### Table of formation energy, density and volume per atom: crystals of space group Pnma

For 6 crystals of space group Pnma, the formation energy, density and volume per atom were calculated with PBEsol, using VASP. The values are collected below. The mean atomic mass needs no calculation of the crystal. It is fixed by the chemical formula.

```
crystal  formation energy (eV/atom)  density (g/cm³)  mean atomic mass (u)  volume per atom (Å³)
Bi2S3                        -0.395              7.0                   103                 24.27
ZrP2                         -1.094              5.2                    51                 16.25
HfWC                         -0.439             15.1                   125                 13.74
HfVC                         -0.483              9.9                    80                 13.51
CdSnO3                       -1.507              7.6                    56                 12.20
Ni2P                         -0.548              7.6                    49                 10.83
```

In most cases a crystal whose mean atomic mass is higher than another's also has a formation energy that is higher. CdSnO3 and Ni2P go the other way. Although the mean atomic mass of CdSnO3 is higher (56 u versus 49 u), its formation energy of -1.507 eV/atom is lower than the -0.548 eV/atom found for Ni2P. The formation energy ranges from -1.507 eV/atom for CdSnO3 up to -0.395 eV/atom for Bi2S3.